**Volume per atom and bulk modulus of crystals that contain aluminium**

This entry covers 11 crystals that contain aluminium. Their volume per atom and bulk modulus were calculated with PET-OMat-S, using UPET.

```
crystal,volume per atom (Å³),bulk modulus (GPa)
Cr4AlN3 (P6_3/mmc),10.04,199.07
HfTi3AlN3 (P-6m2),12.08,184.85
TiMnAl2O6 (R3),9.92,183.96
AlGaCo2Cu2Ru2 (P4mm),12.51,172.84
Al3PN2 (Imm2),13.33,137.06
Al2GaPN2 (P2_1),13.63,135.32
Al4CuRu (R-3m),16.62,104.84
Al11Cd (Amm2),17.17,69.60
Sr6AlGaN6 (P-6),19.58,58.83
Al6GaSb7 (I-4m2),30.20,48.74
Na5AlSe2S2 (P2_1),24.54,21.63
```

Sorting by volume per atom roughly sorts by bulk modulus in the opposite direction. The match is not exact. Cr4AlN3 has a larger volume per atom than TiMnAl2O6, at 10.04 Å³ against 9.92 Å³. Yet its bulk modulus is higher, at 199.07 GPa against 183.96 GPa. The bulk modulus ranges from 21.63 GPa for Na5AlSe2S2 to 199.07 GPa for Cr4AlN3.

These results do not settle whether each crystal can be made. Some are purely theoretical.